**Effective hole mass and volume per atom in crystals that contain selenium**

For 7 crystals that contain selenium I computed the effective hole mass and volume per atom using r2SCAN+D3(BJ) as implemented in VASP. The values are collected below.

\begin{tabular}{lrrr}
\hline
crystal & structure & hole mass (mₑ) & volume per atom (Å³) \\
\hline
WSeS & P-3m1 & 0.749 & 19.226 \\
GaSe & P6\_3/mmc & 0.310 & 24.516 \\
As2Se3 & Pnma & 0.765 & 24.690 \\
SnSeS & Cm & 0.452 & 24.730 \\
ZrSnSe3S & P3m1 & 0.970 & 25.216 \\
Sb4Se3S3 & Pmn2\_1 & 0.972 & 26.093 \\
Ga2In4TeSe5 & Cm & 0.238 & 28.838 \\
\hline
\end{tabular}

There is no clear tendency linking the volume per atom to the effective hole mass among these crystals. The largest volume per atom here belongs to Ga2In4TeSe5, at 28.838 Å³. At the other end is WSeS, with 19.226 Å³.